## Crystals that contain caesium: density and maximum zone-centre phonon frequency without LO shift

What follows is a table of density and maximum zone-centre phonon frequency without LO shift for 6 crystals that contain caesium, computed with r2SCAN+SOC in the unnamed code.

```
crystal	density (g/cm³)	max. phonon at Γ, no LO shift (cm⁻¹)
Cs2SnI6 (Fm-3m)	4.6	155.5
Cs2YCuBr6 (Fm-3m)	4.5	187.9
Cs2YAgBr6 (Fm-3m)	4.4	193.0
Cs2NaYBr6 (Fm-3m)	3.9	198.7
Cs2YInBr6 (Fm-3m)	3.8	185.1
CsKPdBr4 (Pmmm)	3.7	243.8
```

There is a tendency for a higher density to go with a lower maximum zone-centre phonon frequency without LO shift. It is a tendency, not a strict rule. Compare Cs2YAgBr6 with Cs2YInBr6: the density is 4.4 g/cm³ for Cs2YAgBr6 and 3.8 g/cm³ for Cs2YInBr6, so Cs2YAgBr6 has the higher density. Even so, its maximum zone-centre phonon frequency without LO shift of 193.0 cm⁻¹ is higher than the 185.1 cm⁻¹ of Cs2YInBr6. CsKPdBr4 has the highest maximum zone-centre phonon frequency without LO shift in the table, at 243.8 cm⁻¹. The lowest maximum zone-centre phonon frequency without LO shift belongs to Cs2SnI6, at 155.5 cm⁻¹.